Table of band gap, volume per atom and effective electron mass for crystals of space group R-3m

For 6 crystals of space group R-3m, the band gap, volume per atom and effective electron mass were computed with rVV10 using VASP, and the results are collected in the following table.

\begin{tabular}{lrrr}
\hline
crystal & band gap (eV) & volume per atom (Å³) & electron mass (mₑ) \\
\hline
GeSn3I8 & 1.6 & 40.7 & 0.306 \\
KYS2 & 2.2 & 25.9 & 0.564 \\
KGaO2 & 2.8 & 12.7 & 0.303 \\
YTlS2 & 1.5 & 26.5 & 1.059 \\
Sc2TeSe2 & 1.0 & 27.0 & 0.771 \\
Sc2GeTe4 & 0.7 & 30.3 & 1.302 \\
\hline
\end{tabular}

In general, the band gap is smaller where the volume per atom is larger. Compare GeSn3I8 and Sc2TeSe2: the volume per atom is larger for GeSn3I8 (40.7 Å³ against 27.0 Å³), whereas the band gap of GeSn3I8 is larger (1.6 eV against 1.0 eV). This does not follow the tendency. The smallest volume per atom was calculated for KGaO2, 12.7 Å³, whereas GeSn3I8 reaches the largest volume per atom in the set, 40.7 Å³.